### Films that contain tungsten: work function, surface energy and mean nearest-neighbour distance

Below you will find 21 films that contain tungsten with their work function, surface energy and mean nearest-neighbour distance, all of them computed with PBEsol in VASP.

\begin{tabular}{lrrrrr}
\hline
crystal & crystal structure & film & work function (eV) & surface energy (J/m²) & mean nearest-neighbour distance (Å) \\
\hline
WO2(100) & rutile & 9.9 Å & 5.973 & 1.865 & 1.937 \\
IrW(100) & Pmma & 13.3 Å & 5.102 & 3.019 & 2.656 \\
RhW(100) & Pmma & 6.6 Å & 5.079 & 2.926 & 2.643 \\
TiW(010) & Cmmm & 4.5 Å & 4.745 & 2.716 & 2.602 \\
FeW3(110) & Fm-3m & 4.4 Å & 4.745 & 3.089 & 2.478 \\
Ni4W(110) & I4/m & 8.0 Å & 4.670 & 2.980 & 2.451 \\
TiAlW(001) & Fmm2 & 7.0 Å & 4.535 & 2.345 & 2.646 \\
W3Mo4(110) & C2/m & 12.9 Å & 4.460 & 3.478 & 2.633 \\
VW2CN2(010) & Amm2 & 4.3 Å & 4.400 & 3.199 & 2.039 \\
W2MoSi6(001) & C222 & 19.8 Å & 4.347 & 2.253 & 2.513 \\
Ta2WMoSi8(010) & Cmm2 & 8.0 Å & 4.333 & 2.398 & 2.530 \\
WMoSi4(100) & Cmmm & 4.5 Å & 4.322 & 2.456 & 2.518 \\
W3Mo2Si10(001) & Fmmm & 11.3 Å & 4.285 & 2.413 & 2.539 \\
WMo2Si6(001) & C222 & 13.2 Å & 4.283 & 2.210 & 2.506 \\
WMoN(110) & I4\_1md & 4.5 Å & 4.267 & 3.078 & 1.971 \\
W2Mo(001) & I4/mmm & 9.4 Å & 4.245 & 4.314 & 2.648 \\
TiNi2W(110) & P4/mmm & 5.6 Å & 4.171 & 2.696 & 2.546 \\
TiW2(0001) & CdI2 type & 16.5 Å & 4.140 & 3.984 & 2.638 \\
Nb2WMo2(0001) & R-3m & 4.6 Å & 3.673 & 3.401 & 2.490 \\
HfWO4(010) & Cmmm & 13.9 Å & 3.630 & 0.942 & 1.994 \\
ZrWSi(010) & Ima2 & 12.5 Å & 3.474 & 2.931 & 2.566 \\
\hline
\end{tabular}

Of all the crystals here, WO2(100) has the largest work function (5.973 eV), while ZrWSi(010) has the smallest (3.474 eV). In this table, the work function and the surface energy are not related in any clear way.